**Calculated volume per atom and density for crystals that contain oxygen**

The table lists the volume per atom and density of 9 crystals that contain oxygen, calculated with PET-OMAD-S in UPET. Mean atomic mass is fixed by the formula and is not a result of the calculations.

```json
[
  {"crystal": "Nb2O5", "structure": "I4/mmm", "volume per atom (Å³)": 18.824, "density (g/cm³)": 3.3, "mean atomic mass (u)": 38.0},
  {"crystal": "SnSiO4", "structure": "P2_1", "volume per atom (Å³)": 17.492, "density (g/cm³)": 3.3, "mean atomic mass (u)": 35.1},
  {"crystal": "WMoO6", "structure": "Cmmm", "volume per atom (Å³)": 14.987, "density (g/cm³)": 5.2, "mean atomic mass (u)": 47.0},
  {"crystal": "Zn4S3O", "structure": "Pm-3m", "volume per atom (Å³)": 14.400, "density (g/cm³)": 5.4, "mean atomic mass (u)": 46.7},
  {"crystal": "RbOs2O6", "structure": "Fd-3m", "volume per atom (Å³)": 14.353, "density (g/cm³)": 7.2, "mean atomic mass (u)": 62.4},
  {"crystal": "TaNbO5", "structure": "Pmn2_1", "volume per atom (Å³)": 13.841, "density (g/cm³)": 6.1, "mean atomic mass (u)": 50.6},
  {"crystal": "SrTa2Bi2O9", "structure": "I4/mmm", "volume per atom (Å³)": 13.331, "density (g/cm³)": 9.0, "mean atomic mass (u)": 72.2},
  {"crystal": "In6TeO12", "structure": "R-3", "volume per atom (Å³)": 12.501, "density (g/cm³)": 7.1, "mean atomic mass (u)": 53.1},
  {"crystal": "Hf2TiO6", "structure": "I4/mmm", "volume per atom (Å³)": 10.128, "density (g/cm³)": 9.1, "mean atomic mass (u)": 55.6}
]
```

Nb2O5 tops the table in volume per atom with 18.824 Å³, while Hf2TiO6 is at the bottom with 10.128 Å³. In most cases, a crystal with a higher density has a smaller volume per atom.

RbOs2O6 and TaNbO5 are an exception. With 7.2 g/cm³ against 6.1 g/cm³, RbOs2O6 has the higher density, yet its volume per atom of 14.353 Å³ is larger than the 13.841 Å³ of TaNbO5. Although the volume per atom of RbOs2O6 is larger, its mean atomic mass of 62.4 u against 50.6 u for TaNbO5 more than makes up for it, so RbOs2O6 is the denser of the two.